This table contains calculated densities for 11 crystals that contain titanium. Method: r2SCAN. Program: GPAW 26.7.0. The mean atomic mass is not a calculated result. It follows from the chemical formula.

```
crystal,structure,mean atomic mass (u),density (g/cm³)
Ti5S4,I4/m,41,4.1
ZrTi3Si8,Amm2,38,4.3
ZrTi3Si2Ge2,Pm,55,5.6
TiAl2CoNi2,Amm2,46,6.2
Ba2TiSnO6,Fm-3m,54,6.6
Ti2WMoSi4,Pmm2,61,6.9
TiWO4,I-4m2,49,7.5
TiTaNb2C4,P2/m,58,8.8
HfTiN2,C2/m,64,9.9
TiAlPt4,F-43m,143,14.3
TiTaNb2Ir8,R3m,163,16.9
```

Where the density is higher, the mean atomic mass is mostly higher as well. An exception is TiWO4: its density is higher than that of ZrTi3Si2Ge2 (7.5 g/cm³ against 5.6 g/cm³), but its mean atomic mass is lower (49 u against 55 u).

Although the atoms of ZrTi3Si2Ge2 are heavier than those of TiWO4, ZrTi3Si2Ge2 has the lower density, because its volume per atom of 16.116 Å³ exceeds the 10.951 Å³ of TiWO4. Averaged over the 3 crystals that contain silicon, the density is 5.6 g/cm³. Over the others it is 9.3 g/cm³.